Table of mean nearest-neighbour distance and electron mean free path at 300 K for crystals of space group P4/mmm

This table gathers calculated mean nearest-neighbour distance and electron mean free path at 300 K for 8 crystals of space group P4/mmm. The calculations were done in the unnamed plane-wave code with PBEsol. Unlike the other columns, the mean atomic mass is not calculated here but taken from the formula.

```
crystal   mean nearest-neighbour distance (Å)  electron mean free path at 300 K (nm)  mean atomic mass (u)
Y3Zn2Cu                                3.0048                                      2                  76.8
TiTa2Mo3                               2.7454                                      6                 116.3
TaAl6Cu                                2.7438                                      4                  50.8
Ta3AlRu2                               2.7337                                      4                 128.7
PtRh                                   2.7207                                      6                 149.0
HfTiSi2                                2.5902                                      8                  70.6
Al2NiPt                                2.5340                                     11                  76.9
Al2CoRu                                2.5052                                     12                  53.5
```

Al2CoRu has the longest electron mean free path at 300 K here, 12 nm, while Y3Zn2Cu has the shortest electron mean free path at 300 K, 2 nm. As a rule of thumb for this table, the electron mean free path at 300 K is shorter in crystals whose mean nearest-neighbour distance is larger.

TiTa2Mo3 and Ta3AlRu2 go against this. Although TiTa2Mo3 has the larger mean nearest-neighbour distance of the two, 2.7454 Å against 2.7337 Å, its electron mean free path at 300 K is longer, 6 nm against 4 nm. Among the crystals that contain tantalum, 3 in all, the mean electron mean free path at 300 K is 5 nm, while the remaining crystals average 8 nm.